Take 11 crystals that contain sulfur. Their band gaps were worked out with LDA in Quantum ESPRESSO, and that is what the table shows. The starting point is a set of structures relaxed with PBEsol, a different method from the one behind these results. The mean atomic mass isn't a result of the calculations. It follows directly from the formula.

| crystal | mean atomic mass (u) | band gap (eV) |
|---|---|---|
| TiS (NiAs type) | 40 | 0.00 |
| LiNbS2 (P6_3/mmc) | 41 | 0.63 |
| Ca3SeS2 (P-6m2) | 44 | 1.69 |
| Li2AuAsS4 (P-42m) | 52 | 0.23 |
| RbYS2 (R-3m) | 60 | 2.07 |
| W2MoS9 (Cmmm) | 63 | 0.00 |
| TiWSN (P-6m2) | 69 | 0.00 |
| PdSeS (Pca2_1) | 72 | 0.00 |
| Y2Au2SO3 (Pm) | 81 | 1.95 |
| Cd2TeS (Cm) | 96 | 0.56 |
| Hg2SeS (P4/mmm) | 128 | 0.00 |

If you try to line up the mean atomic masses against the band gaps, no clear pattern comes out for these crystals.

The band gaps from LDA are usually on the small side compared with measured ones.